**Table of Poisson's ratio, transverse speed of sound, Young's modulus and maximum zone-centre phonon frequency without LO shift for crystals that contain nickel**

The table lists Poisson's ratio, transverse speed of sound, Young's modulus and maximum zone-centre phonon frequency without LO shift for 14 crystals that contain nickel. All values were calculated at the MACE-MPA-0 level with MACE 0.3.16.

| crystal | structure | Poisson's ratio | transverse speed of sound (km/s) | Young's modulus (GPa) | max. phonon at Γ, no LO shift (cm⁻¹) |
|---|---|---|---|---|---|
| NiCu2Ir | Pmm2 | 0.33 | 2.284 | 175 | 218.77 |
| NiIrSi2 | Pmm2 | 0.33 | 2.624 | 184 | 341.47 |
| FeCoNi | I4mm | 0.32 | 2.906 | 189 | 223.37 |
| MnNiPdPt | Pmmm | 0.31 | 2.434 | 191 | 215.96 |
| CrNiPdPt | P2/m | 0.31 | 2.472 | 194 | 225.81 |
| Al8CoNi7 | Pmmm | 0.31 | 3.533 | 195 | 354.13 |
| Ni3Pd | Pmmm | 0.32 | 2.829 | 204 | 242.82 |
| Hf2CoNi3Si4 | C222 | 0.29 | 3.086 | 211 | 479.02 |
| Mn2CoNi | P4/mmm | 0.28 | 3.280 | 212 | 263.87 |
| MnNi6Pd | P4/mmm | 0.29 | 3.128 | 229 | 242.59 |
| AlNiRuMo | P4mm | 0.30 | 3.210 | 233 | 257.08 |
| MnNi6Pt | P4/mmm | 0.30 | 2.951 | 239 | 240.03 |
| CoNiRu2Si4 | Pm | 0.28 | 3.672 | 240 | 382.61 |
| FeNi7 | Fm-3m | 0.30 | 3.313 | 250 | 283.67 |

Of all entries, CoNiRu2Si4 has the highest transverse speed of sound, at 3.672 km/s, and NiCu2Ir the lowest, at 2.284 km/s. The data show a general tendency for Young's modulus to increase as transverse speed of sound increases. The tendency does not hold for Al8CoNi7 compared with MnNi6Pt. Although Al8CoNi7 has the higher transverse speed of sound (3.533 km/s, against 2.951 km/s for MnNi6Pt), its Young's modulus of 195 GPa is lower than the 239 GPa of MnNi6Pt. For FeCoNi and MnNi6Pt, transverse speed of sound is nearly the same, 2.906 km/s and 2.951 km/s. Young's modulus, at 189 GPa and 239 GPa, is clearly different. The 5 crystals that contain cobalt have a mean transverse speed of sound of 3.295 km/s. For the others, the mean is 2.805 km/s.